## Computed maximum atomic spin moment and maximum gap near the Fermi level for a set of point defects in crystals that contain gallium

For 10 point defects in crystals that contain gallium, the maximum atomic spin moment and maximum gap near the Fermi level listed here were obtained from calculations with PBE+D3(BJ), carried out in GPAW. The crystal structures had previously been relaxed with PBEsol, and these calculations were made on the relaxed structures.

| crystal | crystal structure | defect | max. spin moment of an atom (μB) | max. gap near the Fermi level (eV) |
|---|---|---|---|---|
| InGaZnO4 | R3m | Hg-doped, cell of 28 atoms | 0.178 | 0.5 |
| Sr3GaN3 | P6_3/m | Sr vacancy, cell of 27 atoms | 0.151 | 0.5 |
| GaN | wurtzite | N interstitial, cell of 37 atoms | 0.210 | 0.5 |
| Ga2CdO4 | spinel | Cd vacancy, cell of 27 atoms | 0.276 | 1.6 |
| ZnAlGaO4 | Imma | Ag-doped, cell of 28 atoms | 0.399 | 2.0 |
| MgGa2O4 | Imma | Ga vacancy (4-fold site), cell of 27 atoms | 0.381 | 2.1 |
| GaAlN2 | P3m1 | Al vacancy, cell of 35 atoms | 0.241 | 2.2 |
| Al3GaB2N6 | P31m | B vacancy, cell of 35 atoms | 0.237 | 2.7 |
| AlGaO3 | C2/m | Cd-doped, cell of 30 atoms | 0.083 | 2.8 |
| Al3GaO6 | R3 | Sn-doped, cell of 40 atoms | 0.251 | 3.5 |

Comparison of the maximum gap near the Fermi level with the maximum atomic spin moment reveals no consistent tendency in either direction. The largest maximum atomic spin moment in the table belongs to Ag-doped ZnAlGaO4 (0.399 μB). The smallest is that of Cd-doped AlGaO3 (0.083 μB).